Here you find 8 films with (101) faces, each with its maximum atomic spin moment, surface energy and density of states near the Fermi level. These numbers come from PBE calculations run in GPAW.

```json
[
  {"crystal": "CsMn2P2(101)", "crystal structure": "I4/mmm", "film": "11.1 Å", "max. spin moment of an atom (μB)": 2.933, "surface energy (J/m²)": 0.762, "DOS within 0.2 eV of the Fermi level (states/eV per atom)": 0.6},
  {"crystal": "LaMn2Ge2(101)", "crystal structure": "I4/mmm", "film": "7.6 Å", "max. spin moment of an atom (μB)": 3.002, "surface energy (J/m²)": 1.322, "DOS within 0.2 eV of the Fermi level (states/eV per atom)": 0.7},
  {"crystal": "CrSb2(101)", "crystal structure": "I4/mcm", "film": "10.8 Å", "max. spin moment of an atom (μB)": 2.715, "surface energy (J/m²)": 0.597, "DOS within 0.2 eV of the Fermi level (states/eV per atom)": 0.8},
  {"crystal": "FeNi(101)", "crystal structure": "P4/mmm", "film": "16.5 Å", "max. spin moment of an atom (μB)": 2.790, "surface energy (J/m²)": 2.157, "DOS within 0.2 eV of the Fermi level (states/eV per atom)": 0.8},
  {"crystal": "LaMn2Si2(101)", "crystal structure": "I4/mmm", "film": "7.5 Å", "max. spin moment of an atom (μB)": 2.717, "surface energy (J/m²)": 1.602, "DOS within 0.2 eV of the Fermi level (states/eV per atom)": 0.8},
  {"crystal": "BaMn2P2(101)", "crystal structure": "I4/mmm", "film": "3.6 Å", "max. spin moment of an atom (μB)": 2.817, "surface energy (J/m²)": 1.114, "DOS within 0.2 eV of the Fermi level (states/eV per atom)": 0.9},
  {"crystal": "CoPt(101)", "crystal structure": "P4/mmm", "film": "10.9 Å", "max. spin moment of an atom (μB)": 1.978, "surface energy (J/m²)": 1.702, "DOS within 0.2 eV of the Fermi level (states/eV per atom)": 1.2},
  {"crystal": "CuRh2(101)", "crystal structure": "I4/mcm", "film": "3.7 Å", "max. spin moment of an atom (μB)": 0.000, "surface energy (J/m²)": 1.472, "DOS within 0.2 eV of the Fermi level (states/eV per atom)": 1.6}
]
```

- LaMn2Ge2(101) has the largest maximum atomic spin moment of all entries (3.002 μB), while CuRh2(101) has the smallest (0.000 μB).
- On the whole, a higher density of states near the Fermi level tends to come with a smaller maximum atomic spin moment.
- An exception: BaMn2P2(101) has a density of states near the Fermi level of 0.9 states/eV per atom and CrSb2(101) one of 0.8 states/eV per atom, so the density of states near the Fermi level of BaMn2P2(101) is higher. Even so, the maximum atomic spin moment of BaMn2P2(101) (2.817 μB) is larger than that of CrSb2(101) (2.715 μB).